**Survey of sheets that contain selenium: band gap and electron affinity**

This table gives calculated band gap and electron affinity for 11 sheets that contain selenium. The method is r2SCAN+rVV10, and the program is VASP. The geometries are those obtained by relaxing each crystal with rev-vdW-DF2.

\begin{tabular}{lrrr}
\hline
crystal & form & band gap (eV) & electron affinity (eV) \\
\hline
SnSe & 2 layers & 1.045 & 3.5 \\
GeSe & 4 layers & 1.016 & 3.7 \\
Sb2Se3 & single layer & 1.028 & 4.4 \\
ZrSn2Se6 & single layer & 0.550 & 5.7 \\
Sn2SeS & single layer & 1.191 & 3.4 \\
Ti2Tl2AsPSe10 & single layer & 1.149 & 4.8 \\
WMoSe4 & 2 layers & 1.381 & 3.9 \\
Sn2TeSe & single layer & 0.864 & 3.4 \\
B2SeC & 2 layers & 0.605 & 3.4 \\
MgIn2Se4 & single layer & 1.177 & 4.4 \\
PtSnSe4 & 2 layers & 1.101 & 4.9 \\
\hline
\end{tabular}

Sorting by electron affinity leaves the band gap without a recognisable pattern. Of all entries, WMoSe4 shows the largest band gap and ZrSn2Se6 the smallest band gap.